Below you'll find the surface energy, ionisation energy, mean nearest-neighbour distance and band gap of 6 films with (11-20) faces. Everything was calculated in the unnamed code at the PBE level.

| crystal | crystal structure | film | surface energy (J/m²) | ionisation energy (eV) | mean nearest-neighbour distance (Å) | band gap (eV) |
|---|---|---|---|---|---|---|
| AlInO3(11-20) | R3m | 8.2 Å | 1.156 | 6.43 | 1.90 | 1.5 |
| InGaZnO4(11-20) | R3m | 6.7 Å | 0.931 | 6.33 | 1.96 | 1.5 |
| In2CO(11-20) | R3m | 3.7 Å | 0.741 | 5.03 | 2.11 | 0.4 |
| LiTaO3(11-20) | R3c | 10.4 Å | 1.111 | 6.65 | 1.90 | 3.5 |
| Al4BiSbAs2(11-20) | R3m | 10.7 Å | 0.469 | 4.69 | 2.53 | 0.4 |
| WO3(11-20) | P6/mmm | 12.4 Å | 1.157 | 7.01 | 1.91 | 0.7 |

The mean nearest-neighbour distance of LiTaO3(11-20) is 1.90 Å, that of WO3(11-20) is 1.91 Å, so hardly any difference. Their band gap, though, is 3.5 eV versus 0.7 eV. Mean nearest-neighbour distance and band gap mostly pull in opposite directions in this table. One exception is InGaZnO4(11-20) against WO3(11-20): InGaZnO4(11-20) has the larger mean nearest-neighbour distance (1.96 Å versus 1.91 Å), but its band gap is larger, 1.5 eV versus 0.7 eV.